For this numerical experiment the maximum atomic spin moments of 12 crystals that contain chlorine were calculated with PBE, using GPAW, and the results are collected in the following table. The structures used here were not relaxed in the present calculations but had previously been relaxed with rev-vdW-DF2. Unlike the other columns, the mean atomic mass was not calculated but derived from the formula of each crystal.

| crystal | mean atomic mass (u) | max. spin moment of an atom (μB) |
|---|---|---|
| MnCl2 (R-3m) | 41.9 | 4.36 |
| MnSnCl6 (R3) | 48.3 | 4.35 |
| Mn2As3P2Cl3 (P31m) | 50.3 | 3.95 |
| FeCl2 (R-3m) | 42.2 | 3.43 |
| FeCl2 (fluorite) | 42.2 | 3.42 |
| FeCl2 (P-3m1) | 42.2 | 3.41 |
| FeCl2 (CdI2 type) | 42.2 | 3.41 |
| FeCl2 (C2/m) | 42.2 | 3.37 |
| VCrCl6 (R3) | 39.5 | 2.73 |
| CoCl2 (R-3m) | 43.3 | 2.46 |
| TiNiCl6 (R3) | 39.9 | 1.45 |
| Ti2I3Cl3 (Amm2) | 72.8 | 0.00 |

The values of maximum atomic spin moment give no useful indication of the mean atomic mass within this set of crystals. Within the table, MnCl2 has the largest maximum atomic spin moment, at 4.36 μB, while Ti2I3Cl3 has the smallest, at 0.00 μB.